Crystals of two elements and their elastic constant C12, Young's modulus and elastic constant C44

We used the unnamed code with PBE to calculate the elastic constant C12, Young's modulus and elastic constant C44 of 9 crystals of two elements. The table shows the values.

```
crystal    structure  C12 (GPa)  Young's modulus (GPa)  C44 (GPa)
ZrC        rock salt      105.5                  391.1      152.7
GaN         wurtzite      113.2                  260.1       89.3
CrH2        fluorite       91.1                  242.7       95.2
AlRu           P2_13      146.8                  205.6       90.1
RuGe           P2_13      140.7                  202.3      110.0
Sn3N4         P6_3/m       98.0                   93.3       33.4
BaSi2         P4_332       37.0                   82.7       42.5
CdO           P6_3mc       86.7                   52.1       16.6
ZrV2     cubic Laves      131.9                   25.6        7.3
```

The Young's modulus ranges from 25.6 GPa for ZrV2 to 391.1 GPa for ZrC. Where the Young's modulus is higher, the elastic constant C44 is usually higher too. The tendency does not hold for GaN and RuGe. Although the Young's modulus of GaN is higher (260.1 GPa against 202.3 GPa), its elastic constant C44 is lower (89.3 GPa against 110.0 GPa).